Table of maximum gap near the Fermi level, distance to the site's neighbours and change in volume per atom for point defects in crystals that contain gallium

The values in this table are calculated maximum gap near the Fermi level, distance to the site's neighbours and change in volume per atom for 7 point defects in crystals that contain gallium, obtained with LDA as implemented in VASP 6.6.1.

```
crystal,crystal structure,defect,max. gap near the Fermi level (eV),mean distance to neighbours (Å),change in volume (%)
GaInO3,P6_3/mmc,"Si-doped, cell of 30 atoms",1.56,1.846,-2.719
GaAlP2,P3m1,"C-doped, cell of 36 atoms",1.38,2.007,-2.613
Ga6As5P,P3m1,"Be-doped, cell of 36 atoms",0.76,2.225,-1.667
GaIn5P6,Pm,"Ge-doped, cell of 24 atoms",0.31,2.392,-0.692
AlGa2AsP2,P3m1,12.5% Sn,0.43,2.555,2.971
GaAlSb2,R3m,"Zn-doped, cell of 28 atoms",0.43,2.589,-0.418
GaAlAs2,R3m,"Te-doped, cell of 28 atoms",0.74,2.679,2.369
```

Across the table, the change in volume per atom tends to be larger in crystals whose distance to the site's neighbours is larger. Zn-doped GaAlSb2 and AlGa2AsP2 with 12.5% Sn go against this tendency. The distance to the site's neighbours of Zn-doped GaAlSb2 is larger (2.589 Å against 2.555 Å), yet its change in volume per atom is smaller: −0.418 % against 2.971 %. Of all entries, AlGa2AsP2 with 12.5% Sn has the largest change in volume per atom (2.971 %) and Si-doped GaInO3 the smallest (−2.719 %). Of the crystals, 3 contain arsenic. Their mean change in volume per atom is 1.224 %, compared with −1.611 % for the remainder.